Computed electron affinity, band gap and ionisation energy of selected films that contain zirconium

This table collects calculated electron affinity, band gap and ionisation energy for 12 films that contain zirconium. The calculations were carried out in GPAW 26.7.0 with HSE06@PBE. Before these calculations, the structures were relaxed using a different method, PBE.

\begin{tabular}{lrrrrr}
\hline
crystal & crystal structure & film & electron affinity (eV) & band gap (eV) & ionisation energy (eV) \\
\hline
Zr2SiSnO8(100) & I-4m2 & 6.8 Å & 4.423 & 4.1 & 8.49 \\
Na4ZrCO6(100) & C2 & 9.3 Å & 1.281 & 4.4 & 5.63 \\
ZrHfSO3(010) & – & 10 Å, S at the surface & 3.957 & 3.7 & 7.66 \\
Sr2ZrHfO6(001) & P2\_1/c & 8.8 Å & 1.864 & 5.1 & 6.97 \\
Zr2SeO3(010) & – & 10 Å, Se at the surface & 3.944 & 3.0 & 6.97 \\
Sr2ZrSnO6(100) & I4/m & 8.7 Å & 3.017 & 4.2 & 7.25 \\
ZrGeSO3(001) & – & 11 Å, S at the surface & 4.364 & 2.4 & 6.72 \\
MgZrO3(11-20) & R3c & 8.0 Å & 2.522 & 5.3 & 7.79 \\
ZrGeO4(010) & Cmmm & 16.9 Å & 5.721 & 2.8 & 8.52 \\
ZrO2(100) & Pca2\_1 & 10.6 Å & 2.680 & 5.6 & 8.32 \\
ZrHfO4(100) & Pmmn & 5.4 Å & 1.652 & 4.4 & 6.07 \\
Li2ZrO3(010) & C2/c & 9.1 Å & 1.775 & 4.9 & 6.71 \\
\hline
\end{tabular}

The band gap is largest for ZrO2(100), at 5.6 eV, and smallest for ZrGeSO3(001), at 2.4 eV. On the whole, crystals with a larger electron affinity have a smaller band gap, although the pattern is not perfect. One exception concerns ZrO2(100) and Na4ZrCO6(100). The electron affinity is larger for ZrO2(100) (2.680 eV) than for Na4ZrCO6(100) (1.281 eV), while the band gap of ZrO2(100), at 5.6 eV, is larger than that of Na4ZrCO6(100), at 4.4 eV. With nearly equal electron affinity, 4.423 eV for Zr2SiSnO8(100) and 4.364 eV for ZrGeSO3(001), the two crystals still have a clearly different band gap, 4.1 eV and 2.4 eV.